# Calculated minimum direct gap and density of crystals of two elements

In this example, 10 crystals of two elements are compared. Their minimum direct gap and density were calculated with WC, using GPAW. No calculation is needed for the mean atomic mass, since it follows from the formula of each crystal.

| crystal | structure | minimum direct gap (eV) | density (g/cm³) | mean atomic mass (u) |
|---|---|---|---|---|
| MgH2 | rutile | 4.46 | 1.5 | 8.77 |
| NaN3 | C2/m | 4.42 | 1.9 | 16.25 |
| SiO2 | P6_222 | 5.77 | 2.4 | 20.03 |
| Ca2C | antifluorite | 0.19 | 2.5 | 30.72 |
| Si3Ge | R3m | 1.06 | 3.1 | 39.22 |
| GeC | zinc blende | 3.32 | 5.8 | 42.32 |
| SnO2 | fluorite | 1.57 | 7.7 | 50.24 |
| AlAs | wurtzite | 1.70 | 3.7 | 50.95 |
| SnS2 | Fd-3m | 1.16 | 4.4 | 60.94 |
| SnC | zinc blende | 0.77 | 6.8 | 65.36 |

- It can be seen that mean atomic mass and density mostly rise together: the crystals with a higher mean atomic mass usually have a higher density.
- An exception to this tendency is formed by AlAs and GeC. The mean atomic mass of AlAs is higher (50.95 u against 42.32 u), yet its density (3.7 g/cm³) is lower than that of GeC (5.8 g/cm³).
- Density is mean atomic mass divided by volume per atom. AlAs has the heavier atoms, but its volume per atom of 22.94 Å³ exceeds the 12.03 Å³ of GeC, and this makes AlAs the less dense crystal.
- A further exception is found for SnS2 and SnO2. The higher mean atomic mass is held by SnS2 (60.94 u against 50.24 u), yet its density is lower: 4.4 g/cm³ compared with 7.7 g/cm³ for SnO2.
- Why is SnS2 less dense than SnO2 when its atoms are heavier? The atoms of SnS2 take up more room (23.11 Å³ compared with 10.90 Å³), and this outweighs the greater mass.
- The mean atomic mass of SnO2 (50.24 u) is close to that of AlAs (50.95 u). Their density, however, differs clearly, with 7.7 g/cm³ for SnO2 against 3.7 g/cm³ for AlAs.
- The 3 crystals that contain tin have a mean density of 6.3 g/cm³. For the others, a mean of 3.0 g/cm³ is found.